Using VASP 6.6.1 and r2SCAN, the mean nearest-neighbour distance and minimum direct gap were calculated for 9 films with (001) faces, as listed in the table below.

```
crystal        crystal structure    film  mean nearest-neighbour distance (Å)  minimum direct gap (eV)
PbSe(001)              rock salt   9.2 Å                               2.9878                     1.08
Sr2PdO3(001)                Immm  12.7 Å                               2.1880                     0.80
InI(001)                    Cmcm  11.7 Å                               3.1902                     2.06
SiGeO4(001)                 P2_1   7.0 Å                               1.6215                     3.52
Al2Ge2O7(001)               C2/c  13.7 Å                               1.7416                     4.12
TiO2(001)               I4_1/amd   7.2 Å                               1.9350                     2.26
HfSnO4(001)               P2_1/c  10.7 Å                               2.0091                     3.03
MgC2(001)                 I4/mmm   8.4 Å                               1.5678                     3.10
Sb2O3(001)                  Pccn   8.1 Å                               1.9907                     2.47
```

A larger mean nearest-neighbour distance tends to come with a smaller minimum direct gap in this table. It does not hold for InI(001) and Sr2PdO3(001). Here the crystal with the larger mean nearest-neighbour distance, InI(001) (3.1902 Å against 2.1880 Å), is also the one whose minimum direct gap is larger (2.06 eV against 0.80 eV). Of all the crystals listed, Al2Ge2O7(001) comes out with the largest minimum direct gap (4.12 eV), while Sr2PdO3(001) has the smallest (0.80 eV).